# Calculated ionisation energy and electron affinity for sheets that contain sulfur

What you see in the table are the ionisation energy and electron affinity of 20 sheets that contain sulfur, calculated with HSE06 using VASP. One thing to keep in mind is that the structures were relaxed with PBE before these calculations were done.

| crystal | ionisation energy (eV) | electron affinity (eV) |
|---|---|---|
| Ge6Pb2Se5S3 | 5.1 | 3.7 |
| Bi2SeS2 | 5.5 | 3.7 |
| NbIrS4 | 5.7 | 4.7 |
| Ge2Sb2S5 | 5.8 | 4.8 |
| As4Se3S3 | 5.8 | 4.7 |
| Sb4Se3S3 | 5.9 | 5.0 |
| In4Te2SeS | 6.1 | 4.1 |
| Hf2TiSe3S3 | 6.1 | 5.0 |
| GaIn3Te2SeS | 6.2 | 4.1 |
| Ga3TeS2 | 6.2 | 3.7 |
| ZrHfSe2S2 | 6.4 | 5.0 |
| Pt3Se4S2 | 6.4 | 4.3 |
| VSeS | 6.4 | 5.5 |
| Hf2TiSeS5 | 6.4 | 5.2 |
| GaInSeS | 6.5 | 4.3 |
| Bi4Se3S3 | 6.6 | 5.1 |
| PtSnS4 | 6.8 | 4.6 |
| Zr3TiS8 | 6.9 | 5.3 |
| PtS2 | 7.0 | 4.4 |
| SiS2 | 7.4 | 2.8 |

The ionisation energy and the electron affinity seem unrelated for these crystals, at least in any way the table makes clear. For the 3 crystals that contain platinum, the ionisation energy averages 6.7 eV, compared with 6.2 eV for the remaining ones.